I used Quantum ESPRESSO 7.5 with PBEsol to calculate the birefringence, maximum zone-centre phonon frequency without LO shift and Debye temperature for 11 crystals that contain oxygen. The table gives the values I obtained.

```
crystal     structure  birefringence, extraordinary less ordinary index  max. phonon at Γ, no LO shift (cm⁻¹)  elastic Debye temperature (K)
CaCO3            R-3c                                            -0.190                                1431.5                            499
CO2            P3_221                                             0.046                                1174.8                           1168
BaSrHfTiO6      F-43m                                             0.000                                 816.8                            548
Ba2HfTiO6        P4mm                                            -0.076                                 758.8                            510
KLaTi2O6       P4/mmm                                             0.004                                 738.8                            658
Al2O3            R-3c                                            -0.011                                 735.7                           1003
ZrHfO4         I4_1/a                                            -0.111                                 695.4                            457
ZrO2         P4_2/nmc                                            -0.130                                 640.6                            525
ZrO2         fluorite                                             0.000                                 567.2                            632
Mg3CdO4         Pm-3m                                             0.000                                 557.8                            643
MgZnO2         P4/mmm                                             0.005                                 497.4                            665
```

Crystals with a higher birefringence mostly have a higher Debye temperature as well, though this is a tendency and not a strict rule. An example that breaks the pattern is BaSrHfTiO6 compared with Al2O3. Its birefringence (0.000) is higher than that of Al2O3 (-0.011), and still its Debye temperature (548 K) is lower than the 1003 K of Al2O3. The Debye temperature ranges from 457 K for ZrHfO4 to 1168 K for CO2.

Not all of these crystals are necessarily possible to make, and calculations like mine cannot show which are. Some exist only on paper.